The net spin moment per atom, density of states near the Fermi level, volume per atom and degree of spin polarisation near the Fermi level of crystals of two elements

The table covers 8 crystals of two elements. Its columns give the net spin moment per atom, density of states near the Fermi level, volume per atom and degree of spin polarisation near the Fermi level. Every value comes from a calculation with RPBE in VASP 6.6.1.

```
crystal           net moment per atom (μB)  DOS within 0.2 eV of the Fermi level (states/eV per atom)  volume per atom (Å³)  degree of spin polarisation (%)
VO2 (rutile)                           0.3                                                      0.536                10.260                             99.5
FeSi (rock salt)                       0.7                                                      1.499                13.454                             58.3
FeSi (P6_3/mmc)                        0.8                                                      0.996                16.046                             53.8
MnFe3 (P4/mmm)                         1.9                                                      1.099                11.525                             49.9
AlCo (R-3m)                            0.4                                                      0.892                12.683                             48.2
ScNi5 (P6/mmm)                         0.3                                                      0.969                13.289                             40.1
CoRh (P4/mmm)                          0.9                                                      1.294                12.893                             31.1
CoSi (Pnma)                            0.1                                                      0.478                11.849                             16.4
```

Crystals with a larger net spin moment per atom mostly have a higher density of states near the Fermi level as well. MnFe3 is an exception. Its net spin moment per atom is larger than that of FeSi (rock salt), 1.9 μB against 0.7 μB. Yet its density of states near the Fermi level is lower, 1.099 states/eV per atom against 1.499 states/eV per atom. The mean density of states near the Fermi level is 1.198 states/eV per atom for the 3 crystals that contain iron. It is 0.834 states/eV per atom for the remaining ones. RPBE usually places volumes a little above measurement. The densities end up a little too low.